Listed: maximum gap near the Fermi level and defect formation energy of 17 point defects in crystals that contain selenium. All values were calculated with PBE+D3(BJ) in GPAW.

| crystal | crystal structure | defect | max. gap near the Fermi level (eV) | defect formation energy (eV) |
|---|---|---|---|---|
| BiSb3Te4Se2 | R3m | Te vacancy (site 4 of 4), cell of 29 atoms | 0.262 | 1.71 |
| Hf2TiSe3S3 | P3m1 | Ti vacancy, cell of 35 atoms | 0.255 | 5.31 |
| WMo3Se4S4 | P3m1 | Se vacancy (site 3 of 4), cell of 35 atoms | 0.315 | 2.91 |
| W3MoSe2S6 | Cm | S vacancy (site 5 of 6), cell of 35 atoms | 0.469 | 3.37 |
| W4Se7S | P3m1 | Se vacancy (site 4 of 7), cell of 35 atoms | 0.778 | 3.12 |
| Sb2Te2Se | R-3m | Sb vacancy, cell of 34 atoms | 0.201 | 1.92 |
| W2Mo2Se7S | P3m1 | S-on-Se antisite (site 2 of 7), cell of 36 atoms | 0.524 | −0.48 |
| In4TeSe2S | P3m1 | Se-on-In antisite (site 3 of 4), cell of 32 atoms | 0.400 | 1.29 |
| W5Se4S6 | Cm | Se interstitial, cell of 31 atoms | 0.871 | 3.86 |
| Hf3Se5S | Cm | Se vacancy (site 2 of 5), cell of 26 atoms | 0.819 | 3.53 |
| Sb2TeSeS | R3m | Se-on-Sb antisite (6-fold site), cell of 35 atoms | 0.293 | 1.60 |
| GaIn3Se4 | P3m1 | In-on-Ga antisite, cell of 32 atoms | 0.429 | 0.05 |
| Mo2TeSe3 | P3m1 | Cu interstitial, cell of 25 atoms | 0.256 | 1.52 |
| GaSe | R3m | Se vacancy (site 2 of 2), cell of 51 atoms | 0.660 | 2.70 |
| Ga4TeSe3 | P3m1 | Te-on-Se antisite (site 3 of 3), cell of 32 atoms | 0.536 | 0.55 |
| WMo3Se2S6 | P-6m2 | W-on-Mo antisite (site 1 of 2), cell of 36 atoms | 0.765 | 0.14 |
| BiSbTe2Se | R3m | Bi vacancy, +2.4% biaxial strain in the (0001) plane, cell of 34 atoms | 0.336 | 2.65 |

The largest maximum gap near the Fermi level in the table is found for the Se interstitial in W5Se4S6 (0.871 eV), the smallest for the Sb vacancy in Sb2Te2Se (0.201 eV). No tendency linking the defect formation energy to the maximum gap near the Fermi level can be made out from these values. Mean maximum gap near the Fermi level: 0.273 eV for the 4 crystals that contain antimony, 0.544 eV for all others. Defect energies are given for neutral defects, with atoms exchanged with the pure elements.